The table lists the calculated work function and density of states near the Fermi level of 14 films with (11-20) faces, obtained with PBEsol in Quantum ESPRESSO 7.5. Structures had previously been relaxed with PBE.

\begin{tabular}{lrrrr}
\hline
crystal & crystal structure & film & work function (eV) & DOS within 0.2 eV of the Fermi level (states/eV per atom) \\
\hline
CoNiSi3Ge(11-20) & – & 8 Å, Co at the surface & 4.935 & 0.4 \\
Ag2Au3Pd(11-20) & – & 9 Å, Pd at the surface & 4.904 & 0.3 \\
PtSb(11-20) & NiAs type & 10.6 Å & 4.708 & 0.5 \\
Mo3SbP2(11-20) & – & 10 Å, Sb at the surface & 4.666 & 0.8 \\
CoPd(11-20) & R-3m & 8.0 Å & 4.648 & 1.3 \\
MoP(11-20) & WC type & 14.6 Å & 4.635 & 0.7 \\
Ni(11-20) & hcp & 7.5 Å & 4.574 & 1.8 \\
TaN(11-20) & – & 10 Å, Ta at the surface & 4.503 & 0.4 \\
Mo3P2C(11-20) & – & 10 Å, C at the surface & 4.165 & 0.7 \\
Mo3P2N(11-20) & – & 10 Å, N at the surface & 4.079 & 0.7 \\
ZrHfN2(11-20) & P-6m2 & 9.5 Å & 3.875 & 0.5 \\
ZrTe(11-20) & WC type & 15.2 Å & 3.726 & 0.5 \\
Zr(11-20) & hcp & 9.7 Å & 3.182 & 1.1 \\
Li2Zn(11-20) & R3m & 10.0 Å & 2.836 & 0.4 \\
\hline
\end{tabular}

The largest work function, 4.935 eV, belongs to CoNiSi3Ge(11-20), the smallest, 2.836 eV, to Li2Zn(11-20). No consistent connection between work function and density of states near the Fermi level appears in the table. For the 3 crystals that contain zirconium, the mean work function is 3.594 eV, against 4.423 eV for the others. The work function of MoP(11-20) (4.635 eV) is close to that of Ni(11-20) (4.574 eV), while the density of states near the Fermi level is 0.7 states/eV per atom and 1.8 states/eV per atom respectively.